The work function, surface energy and density of states near the Fermi level of films that contain hafnium compared

For this exercise we take 8 films that contain hafnium and tabulate their work function, surface energy and density of states near the Fermi level, values that were calculated with PBEsol using VASP.

```
crystal,crystal structure,film,work function (eV),surface energy (J/m²),DOS within 0.2 eV of the Fermi level (states/eV per atom)
HfW(110),CsCl type,11.6 Å,4.41,2.32,1.36
Hf2Mo2CN(100),Cmmm,7.0 Å,3.77,2.37,0.93
HfRu(110),CsCl type,11.4 Å,4.44,2.58,0.59
ZrHfCO(11-20),R3m,8.1 Å,3.35,2.87,0.52
HfTi4N5(001),Immm,15.1 Å,3.10,2.96,0.45
Hf2NbN3(001),Immm,14.2 Å,3.56,3.00,0.44
Hf2Ni3Si4(110),Cmce,9.6 Å,4.51,2.19,0.42
HfTi2CN2(110),I4/mmm,8.8 Å,3.08,1.41,0.30
```

The surface energy is highest for Hf2NbN3(001), at 3.00 J/m², and lowest for HfTi2CN2(110), at 1.41 J/m². No clear connection between the work function and the surface energy can be read from these values. Although the work function of HfTi4N5(001) (3.10 eV) is close to that of HfTi2CN2(110) (3.08 eV), the two crystals differ clearly in surface energy, with 2.96 J/m² and 1.41 J/m².